**Computed minimum direct gap and mean nearest-neighbour distance for a set of crystals of three elements**

The following table holds results for 15 crystals of three elements, namely their minimum direct gap and mean nearest-neighbour distance. These were computed with PBE in GPAW. The mean atomic mass follows from the formula of each crystal, so it is known before any calculation is run.

| crystal | structure | minimum direct gap (eV) | mean nearest-neighbour distance (Å) | mean atomic mass (u) |
|---|---|---|---|---|
| NaAsF6 | R-3 | 4.7 | 1.89 | 26 |
| Si5SnC6 | R3 | 2.7 | 1.92 | 28 |
| Ca2ZnN2 | I4/mmm | 1.0 | 2.07 | 35 |
| Sc3InN4 | P-43m | 2.2 | 2.12 | 38 |
| Li2ICl | R-3m | 3.4 | 2.76 | 44 |
| ZrTiS4 | P2_1/m | 0.6 | 2.49 | 45 |
| Al2B3As5 | C2 | 1.6 | 2.18 | 46 |
| CsRb3H4 | Pm-3m | 2.5 | 3.07 | 49 |
| NbBrO2 | P4/mmm | 1.5 | 2.12 | 51 |
| Rb3NbS4 | I-42m | 2.5 | 2.67 | 60 |
| K2HgO2 | I4/mmm | 2.2 | 2.27 | 62 |
| AlGa5As6 | R3 | 0.4 | 2.49 | 69 |
| LiGaTe2 | I-42d | 1.6 | 2.69 | 83 |
| Y2CdSe4 | P3m1 | 0.6 | 2.66 | 87 |
| Cs4PbI6 | R-3c | 3.4 | 3.52 | 136 |

Looking at the mean nearest-neighbour distance column, Cs4PbI6 comes out on top with 3.52 Å and NaAsF6 at the bottom with 1.89 Å. In this table, a larger mean nearest-neighbour distance mostly goes along with a higher mean atomic mass. This does not hold for Li2ICl and K2HgO2. Although Li2ICl has the larger mean nearest-neighbour distance of the two (2.76 Å against 2.27 Å), its mean atomic mass is lower, at 44 u against 62 u.